### Mean nearest-neighbour distance and density for crystals of space group I4/mmm

This table collects 10 crystals of space group I4/mmm together with their mean nearest-neighbour distance and density. The values come from calculations with PET-OMAD-S, run in UPET 0.3.1. The mean atomic mass in the table is not a result of the calculations. It follows directly from the chemical formula.

| crystal | mean atomic mass (u) | mean nearest-neighbour distance (Å) | density (g/cm³) |
|---|---|---|---|
| Li2Mg | 12.73 | 2.9177 | 1.07 |
| CaLi2 | 17.99 | 3.1422 | 1.10 |
| Ca2ZnH6 | 16.84 | 1.9640 | 2.91 |
| Sr2CaN2 | 48.67 | 2.4120 | 3.75 |
| Mg4Te2SeS | 57.93 | 2.6586 | 4.29 |
| CsBrF | 77.27 | 2.5692 | 4.30 |
| ZnCd3Se2S2 | 78.08 | 2.6451 | 6.43 |
| SnPb2Se3 | 128.34 | 3.0007 | 7.68 |
| Nb2CN | 52.96 | 2.1872 | 8.16 |
| AlRe2 | 133.13 | 2.6252 | 15.68 |

For this set of crystals, there is no clear link between the mean nearest-neighbour distance and the density. The mean nearest-neighbour distance runs from 1.9640 Å for Ca2ZnH6 up to 3.1422 Å for CaLi2.